# Films with (101) faces: mean nearest-neighbour distance and band gap

Here are 10 films with (101) faces with their mean nearest-neighbour distance and band gap. The values come from r2SCAN+D3(BJ)-ATM calculations run in the unnamed plane-wave code.

```
crystal	crystal structure	film	mean nearest-neighbour distance (Å)	band gap (eV)
Cu2Ag3(101)	P4/nmm	11.2 Å	2.63	0.0
TiO2(101)	I4_1/amd	14.0 Å	1.87	2.8
GeO2(101)	rutile	12.1 Å	1.82	2.5
HfO2(101)	P4_2/nmc	5.8 Å	2.08	4.8
ZrSO(101)	P4/nmm	9.3 Å	2.27	1.6
PdPt(101)	P4/mmm	9.0 Å	2.72	0.0
SrCu2S2(101)	I4/mmm	10.7 Å	2.44	1.0
BiVO4(101)	I4_1/a	14.0 Å	1.80	2.6
V8Au(101)	I4/mmm	11.6 Å	2.46	0.0
V5S4(101)	I4/m	8.8 Å	2.30	0.0
```

The largest mean nearest-neighbour distance belongs to PdPt(101) (2.72 Å), the smallest to BiVO4(101) (1.80 Å). On the whole, band gap goes down as mean nearest-neighbour distance goes up: where the mean nearest-neighbour distance is larger, the band gap tends to be smaller. Compare HfO2(101) and GeO2(101): HfO2(101) has a mean nearest-neighbour distance of 2.08 Å and GeO2(101) one of 1.82 Å, so HfO2(101) has the larger mean nearest-neighbour distance. Its band gap is larger, though: 4.8 eV for HfO2(101), 2.5 eV for GeO2(101).